Calculated volume per atom, minimum optical phonon frequency and Poisson's ratio for 8 crystals of space group P4/mmm that contain nickel follow. Method: MACE-MPA-0, program: MACE 0.3.16.

| crystal | volume per atom (Å³) | min. optical phonon at Γ (cm⁻¹) | Poisson's ratio |
|---|---|---|---|
| NiAgPt2 | 15.0 | 100.4 | 0.3425 |
| Ti5Ni3 | 14.5 | 69.2 | 0.3733 |
| NiCu2Hg | 13.9 | 94.5 | 0.3329 |
| NiRu | 12.5 | 157.2 | 0.3075 |
| Zn2GaNi3 | 12.2 | 102.2 | 0.3651 |
| Fe3Ni4Pt | 12.0 | 103.3 | 0.3089 |
| FeNi | 11.4 | 167.7 | 0.2916 |
| GaCo4Ni3 | 11.3 | 124.3 | 0.3047 |

Poisson's ratio ranges from 0.2916 for FeNi to 0.3733 for Ti5Ni3. As a rule, the minimum optical phonon frequency is lower in crystals whose Poisson's ratio is higher.

Compare Zn2GaNi3 and NiCu2Hg: Poisson's ratio is 0.3651 and 0.3329, minimum optical phonon frequency is 102.2 cm⁻¹ and 94.5 cm⁻¹. So Zn2GaNi3 has the higher Poisson's ratio but the higher minimum optical phonon frequency. The Poisson's ratio of NiRu and Fe3Ni4Pt is almost equal, 0.3075 and 0.3089. Their minimum optical phonon frequency differs clearly: 157.2 cm⁻¹ against 103.3 cm⁻¹.